# Minimum direct gap, electron affinity and ionisation energy across films that contain oxygen

8 films that contain oxygen listed. Their minimum direct gap, electron affinity and ionisation energy were calculated with HSE06@PBE, run in GPAW 26.7.0. Note on geometry. Relaxed earlier with PBEsol, a different method.

```
crystal         crystal structure    film  minimum direct gap (eV)  electron affinity (eV)  ionisation energy (eV)
TaGaO4(110)              I4_1/amd   4.5 Å                     4.25                   5.033                   9.235
Mg2Pt3O8(0001)               R-3m  14.5 Å                     3.06                   4.923                   7.984
InHO2(100)                 Pmn2_1   6.6 Å                     3.44                   4.658                   8.047
Ge2N2O(010)                    Cc   8.1 Å                     3.16                   4.351                   7.481
AlAgO2(11-20)                R-3m   4.3 Å                     2.82                   3.381                   6.201
AlGaO3(10-11)                 R-3   4.0 Å                     4.38                   3.146                   7.507
MgSiO3(100)                  C2/m   6.2 Å                     6.85                   2.398                   9.103
BeO(11-20)               wurtzite   4.0 Å                     6.90                   1.377                   8.274
```

Most crystals here follow one pattern. The larger the minimum direct gap, the higher the ionisation energy. A few break it. AlGaO3(10-11) and InHO2(100) go against this. Minimum direct gap: 4.38 eV for AlGaO3(10-11), 3.44 eV for InHO2(100). Ionisation energy: 7.507 eV for AlGaO3(10-11), 8.047 eV for InHO2(100). So AlGaO3(10-11) has the larger minimum direct gap but the lower ionisation energy. Largest value of minimum direct gap is for BeO(11-20) (6.90 eV). Smallest is for AlAgO2(11-20) (2.82 eV).